**Crystals of two elements: calculated elastic constant C12, elastic constant C44 and transverse speed of sound**

For 8 crystals of two elements, the elastic constant C12, elastic constant C44 and transverse speed of sound given below were obtained from WC calculations performed in GPAW.

```json
[
  {"crystal": "HgTe (wurtzite)", "C12 (GPa)": 35.46, "C44 (GPa)": 11.2, "transverse speed of sound (km/s)": 1.31},
  {"crystal": "LiI (rock salt)", "C12 (GPa)": 12.87, "C44 (GPa)": 14.6, "transverse speed of sound (km/s)": 1.88},
  {"crystal": "HgTe (zinc blende)", "C12 (GPa)": 36.85, "C44 (GPa)": 20.3, "transverse speed of sound (km/s)": 1.32},
  {"crystal": "NbZn3 (Cu3Au type)", "C12 (GPa)": 100.10, "C44 (GPa)": 99.5, "transverse speed of sound (km/s)": 3.13},
  {"crystal": "ZnTe (wurtzite)", "C12 (GPa)": 37.80, "C44 (GPa)": 19.6, "transverse speed of sound (km/s)": 2.04},
  {"crystal": "SiSn (zinc blende)", "C12 (GPa)": 43.75, "C44 (GPa)": 47.8, "transverse speed of sound (km/s)": 2.91},
  {"crystal": "BeTe (wurtzite)", "C12 (GPa)": 36.00, "C44 (GPa)": 33.0, "transverse speed of sound (km/s)": 2.80},
  {"crystal": "CdTe (wurtzite)", "C12 (GPa)": 34.64, "C44 (GPa)": 11.7, "transverse speed of sound (km/s)": 1.54}
]
```

NbZn3 has the highest elastic constant C44 in the table (99.5 GPa), and HgTe (wurtzite) the lowest elastic constant C44 (11.2 GPa). For the majority of entries, a higher transverse speed of sound is accompanied by a higher elastic constant C44. Comparing LiI with HgTe (zinc blende) gives a counterexample. The transverse speed of sound of LiI (1.88 km/s) exceeds that of HgTe (zinc blende) (1.32 km/s), while the elastic constant C44 of LiI (14.6 GPa) is lower than that of HgTe (zinc blende) (20.3 GPa). Along ZnTe 19.6 GPa, CdTe 11.7 GPa, HgTe (wurtzite) 11.2 GPa, where one element descends its group in the periodic table, every step lowers the elastic constant C44.